Table of work function and density of states near the Fermi level for films that contain germanium

The table below lists the work function and density of states near the Fermi level of 12 films that contain germanium, calculated with PBEsol in VASP.

| crystal | crystal structure | film | work function (eV) | DOS within 0.2 eV of the Fermi level (states/eV per atom) |
|---|---|---|---|---|
| LaAl2Ge2(11-20) | P-3m1 | 6.4 Å | 3.689 | 0.339 |
| ZrTiSi2Ge2(100) | C2 | 6.6 Å | 4.138 | 0.579 |
| Ta3Si2Ge4(001) | C222 | 13.4 Å | 4.391 | 0.657 |
| TaGeAs(0001) | – | 9 Å, As at the surface | 4.482 | 0.423 |
| GeSn(001) | Pmma | 12.3 Å, H-capped | 4.511 | 0.058 |
| Ta2GeTe(010) | Imm2 | 3.6 Å | 4.555 | 1.045 |
| SiGeC(11-20) | P3m1 | 8.3 Å | 4.581 | 0.263 |
| FeGe(001) | P2_13 | 4.6 Å | 4.628 | 0.895 |
| GeSb3(0001) | – | 15 Å, Ge at the surface | 4.644 | 0.537 |
| NiGe(100) | Pnma | 13.3 Å | 4.685 | 0.461 |
| AlCo2Ge(110) | – | 8 Å, Ge at the surface | 4.934 | 0.635 |
| Ir2GeO6(001) | – | 10 Å, Ge at the surface | 6.045 | 0.438 |

Of all crystals in the table, Ir2GeO6(001) has the largest work function (6.045 eV), and LaAl2Ge2(11-20) has the smallest work function (3.689 eV). In this table, the work function and the density of states near the Fermi level show no clear relation. SiGeC(11-20) and FeGe(001) have nearly the same work function (4.581 eV and 4.628 eV), but their density of states near the Fermi level differs clearly: 0.263 states/eV per atom against 0.895 states/eV per atom.